The table covers 17 indium-doped crystals that contain tin. Their change in volume per atom and distance to the site's neighbours were obtained from calculations with PET-OMAD-S in UPET 0.3.1.

\begin{tabular}{lrrrr}
\hline
crystal & crystal structure & defect & change in volume (\%) & mean distance to neighbours (Å) \\
\hline
SnO2 & P4\_2/mnm & In-doped, cell of 24 atoms & 1.356 & 2.138 \\
Si4Ge3Sn2C3 & P3m1 & In-doped, cell of 36 atoms & -0.075 & 2.263 \\
CoSnO2 & R-3m & In-doped, cell of 28 atoms & -0.474 & 2.265 \\
Ge6SnC & P3m1 & In-doped, cell of 32 atoms & -0.030 & 2.352 \\
Si3Sn & R-3m & In-doped, cell of 32 atoms & -0.057 & 2.522 \\
Si5Ge5SnC & Pm & In-doped, cell of 24 atoms & 2.708 & 2.524 \\
Si3Ge4Sn & R3m & In-doped, cell of 32 atoms & -0.286 & 2.559 \\
Ge7Sn & P3m1 & In-doped, cell of 32 atoms & -0.252 & 2.566 \\
Si9Sn5 & R3m & In-doped, cell of 42 atoms & -0.084 & 2.593 \\
Ge2Sn & P3m1 & In-doped, cell of 24 atoms & 1.314 & 2.619 \\
ZnSnAs2 & P-4m2 & In-doped, cell of 32 atoms & 1.905 & 2.627 \\
LaNi2SiSn & I4mm & In-doped, cell of 25 atoms & 2.654 & 2.686 \\
CdSnSb2 & R3m & In-doped, cell of 28 atoms & -0.272 & 2.864 \\
ZnSnTeSe & R3m & In-doped, cell of 28 atoms & -0.635 & 2.945 \\
SnPbSe2 & R-3m & In-doped, cell of 28 atoms & -1.132 & 2.958 \\
Li5AlAgSn & R3m & In-doped, cell of 32 atoms & 1.849 & 3.034 \\
SnTe & I4/mmm & In-doped, +1\% biaxial strain in the (001) plane, cell of 32 atoms & -0.163 & 3.144 \\
\hline
\end{tabular}

In-doped SnTe has the largest distance to the site's neighbours in the table (3.144 Å), and In-doped SnO2 has the smallest distance to the site's neighbours (2.138 Å). There is no clear relation between change in volume per atom and distance to the site's neighbours in this table. The mean distance to the site's neighbours is 2.380 Å for the 3 crystals that contain carbon and 2.680 Å for all others.